### Data set: elastic constant C33 and mean nearest-neighbour distance of crystals of three elements

UPET was used with PET-OMAD-S to calculate the elastic constant C33 and mean nearest-neighbour distance of the 7 crystals of three elements tabulated below.

| crystal | structure | C33 (GPa) | mean nearest-neighbour distance (Å) |
|---|---|---|---|
| Si7SnC8 | P3m1 | 493 | 1.8995 |
| InCuO2 | P6_3/mmc | 332 | 1.9121 |
| Ca2ZnP2 | I4/mmm | 107 | 2.4505 |
| Y2AlP3 | P-6m2 | 183 | 2.7011 |
| AlCuAg2 | P4/mmm | 137 | 2.7497 |
| NaAsSe2 | R3m | 81 | 2.7772 |
| CaPbS2 | R-3m | 97 | 2.8621 |

Si7SnC8 has the highest elastic constant C33 of all entries, at 493 GPa. At the other end is NaAsSe2, with 81 GPa. In most cases, the entries with a larger mean nearest-neighbour distance are those with a lower elastic constant C33. The trend does not hold for Y2AlP3 and Ca2ZnP2. Although Y2AlP3 has the larger mean nearest-neighbour distance of the two (2.7011 Å versus 2.4505 Å), its elastic constant C33 of 183 GPa is higher than that of Ca2ZnP2 (107 GPa).